Computed minimum direct gap and lattice parameter a for crystals of space group P3m1

For 17 crystals of space group P3m1, the table gives the minimum direct gap and lattice parameter a as calculated with LDA in ABINIT 10.8.3. Only the mean atomic mass is taken directly from the formula.

| crystal | mean atomic mass (u) | minimum direct gap (eV) | a (Å) |
|---|---|---|---|
| InB2PN2 | 33 | 0.49 | 3.0924 |
| AlInAs2 | 73 | 0.57 | 4.1041 |
| AlGa2As3 | 65 | 0.78 | 3.9672 |
| Be2HgS3 | 52 | 1.11 | 3.5712 |
| B3Sb2As | 58 | 1.19 | 3.5669 |
| YScAlN3 | 34 | 1.32 | 3.1516 |
| Al2InN3 | 35 | 1.35 | 3.1968 |
| ScAlB2N4 | 19 | 1.84 | 2.8909 |
| Sc2InN3 | 41 | 1.86 | 3.4364 |
| AlGa2P3 | 43 | 1.92 | 3.8195 |
| ScAlGaN3 | 31 | 1.94 | 2.9926 |
| ScAlInN3 | 38 | 2.18 | 3.0920 |
| YAl4GaN6 | 29 | 2.57 | 3.1777 |
| MgBeSe2 | 48 | 2.62 | 3.8366 |
| Mg3ZnS4 | 33 | 2.64 | 3.8997 |
| AlGaB2N4 | 22 | 4.08 | 2.8353 |
| AlBN2 | 16 | 5.45 | 2.8240 |

Crystals with a larger lattice parameter a tend to have a higher mean atomic mass as well. A counterexample is Mg3ZnS4, whose lattice parameter a of 3.8997 Å is larger than the 3.4364 Å of Sc2InN3, while its mean atomic mass, 33 u, is lower than the 41 u found for Sc2InN3. For the 10 crystals that contain nitrogen, the lattice parameter a averages 3.0690 Å. The remaining crystals average 3.8236 Å.